The table below collects the mean nearest-neighbour distance and band gap for 7 crystals that contain gallium, computed with PBE+D3(BJ) in the unnamed plane-wave code. Keep in mind that the mean atomic mass is not an output of the calculations, because the formula fixes it.

| crystal | structure | mean nearest-neighbour distance (Å) | band gap (eV) | mean atomic mass (u) |
|---|---|---|---|---|
| GaIn3TeSe3 | P3m1 | 2.65 | 0.397 | 97 |
| GaInSe2 | P-6m2 | 2.56 | 0.482 | 86 |
| Ga4Te3Se | P3m1 | 2.54 | 0.277 | 93 |
| Ga3InTeSeS2 | P3m1 | 2.51 | 0.549 | 74 |
| GaHgS2 | P-6m2 | 2.44 | 0.000 | 84 |
| Ga2Cu2TeSe3 | R3m | 2.42 | 0.000 | 79 |
| LiGaSeS | P3m1 | 2.40 | 0.000 | 47 |

On the whole, mean nearest-neighbour distance and band gap go up together, in the sense that crystals whose mean nearest-neighbour distance is larger mostly have a larger band gap. One exception is GaIn3TeSe3 against Ga3InTeSeS2: GaIn3TeSe3 has the larger mean nearest-neighbour distance (2.65 Å against 2.51 Å), yet its band gap is smaller, 0.397 eV against 0.549 eV. Averaging the band gap over the 3 crystals that contain indium gives 0.476 eV. Over the others it gives 0.069 eV.